The table covers 10 films that contain palladium. Its columns give the work function and surface energy, as calculated with PBEsol in SIESTA.

```json
[
  {"crystal": "Ni4Pd(001)", "crystal structure": "C2/m", "film": "5.3 Å", "work function (eV)": 4.20, "surface energy (J/m²)": 3.3},
  {"crystal": "Ni3Pd(010)", "crystal structure": "P2_1/m", "film": "3.6 Å", "work function (eV)": 4.91, "surface energy (J/m²)": 2.5},
  {"crystal": "PdSi(100)", "crystal structure": "Pnma", "film": "5.6 Å", "work function (eV)": 4.94, "surface energy (J/m²)": 1.9},
  {"crystal": "NiPdSi2(100)", "crystal structure": "Pmn2_1", "film": "5.1 Å", "work function (eV)": 4.46, "surface energy (J/m²)": 1.9},
  {"crystal": "PdGe(001)", "crystal structure": "Pnma", "film": "9.3 Å", "work function (eV)": 4.48, "surface energy (J/m²)": 1.5},
  {"crystal": "MgPd(110)", "crystal structure": "CsCl type", "film": "11.3 Å", "work function (eV)": 3.84, "surface energy (J/m²)": 1.4},
  {"crystal": "SrPd2As2(100)", "crystal structure": "I4/mmm", "film": "6.5 Å", "work function (eV)": 3.71, "surface energy (J/m²)": 1.0},
  {"crystal": "Ca2MgZnPd(100)", "crystal structure": "Imm2", "film": "4.4 Å", "work function (eV)": 2.18, "surface energy (J/m²)": 0.9},
  {"crystal": "NiPdBi2(11-20)", "crystal structure": "P-3m1", "film": "4.3 Å", "work function (eV)": 3.78, "surface energy (J/m²)": 0.8},
  {"crystal": "LiPd2Bi(110)", "crystal structure": "P4/mmm", "film": "9.7 Å", "work function (eV)": 3.81, "surface energy (J/m²)": 0.6}
]
```

The table shows a tendency. The higher the surface energy, the larger the work function, in most cases. Ni4Pd(001) and PdSi(100) are an exception. Ni4Pd(001) has the higher surface energy (3.3 J/m² against 1.9 J/m²). Yet its work function is smaller, at 4.20 eV against 4.94 eV. The work function ranges from 2.18 eV for Ca2MgZnPd(100) to 4.94 eV for PdSi(100).